### Density, lattice parameter a and band gap of crystals of space group P-6m2 that contain fluorine

Listed here are 6 crystals of space group P-6m2 that contain fluorine together with their density, lattice parameter a and band gap, which were obtained from PBE calculations in GPAW. The column of mean atomic masses is derived from the formulas rather than computed.

\begin{tabular}{lrrrr}
\hline
crystal & mean atomic mass (u) & density (g/cm³) & a (Å) & band gap (eV) \\
\hline
Mg2MoN2F & 32 & 4.562 & 3.02 & 0.0 \\
Mg2MoAs2F & 52 & 4.564 & 3.54 & 0.0 \\
ScZn2Se3F & 62 & 5.714 & 3.79 & 0.9 \\
Mg2ScSe3F & 50 & 4.426 & 3.83 & 1.5 \\
Hg2AsF & 124 & 8.347 & 4.59 & 0.0 \\
Cs3Br2F & 96 & 3.760 & 4.73 & 4.2 \\
\hline
\end{tabular}

Moving to entries with a larger band gap, one usually finds that the density is lower. Compared with Mg2MoN2F, ScZn2Se3F has a larger band gap (0.9 eV vs. 0.0 eV) and still a higher density (5.714 g/cm³ vs. 4.562 g/cm³), contrary to the trend.

As is usual for PBE, the volumes come out slightly larger than measured, and the densities correspondingly slightly lower.